The table below lists the densities of states near the Fermi level of 10 crystals that contain hafnium, calculated with LAK in VASP 6.6.1. Before these calculations, all structures were relaxed with PBE. The mean atomic mass in the table is not a calculated result but follows directly from the chemical formula.

| crystal | structure | mean atomic mass (u) | DOS within 0.2 eV of the Fermi level (states/eV per atom) |
|---|---|---|---|
| BaHfAl4 | F-43m | 70.62 | 0.7 |
| HfTi3CN3 | R3m | 47.02 | 0.3 |
| ZrHfHg2Si2 | P-3m1 | 121.18 | 0.6 |
| Hf3N2 | R-3m | 112.70 | 0.2 |
| ZrHfIn2Si2 | P-3m1 | 92.59 | 0.6 |
| HfV2WSi4 | Pm | 72.07 | 0.5 |
| Hf4Mo2BN | P-3m1 | 116.33 | 0.9 |
| SrHfSb6 | Cm | 124.58 | 0.4 |
| HfNbO4 | P-4m2 | 55.90 | 0.7 |
| Hf3TiN4 | I4/mmm | 79.92 | 0.3 |

Within this set, the density of states near the Fermi level does not follow the mean atomic mass in any clear way. Among these crystals, Hf4Mo2BN has the highest density of states near the Fermi level, at 0.9 states/eV per atom, and Hf3N2 the lowest, at 0.2 states/eV per atom.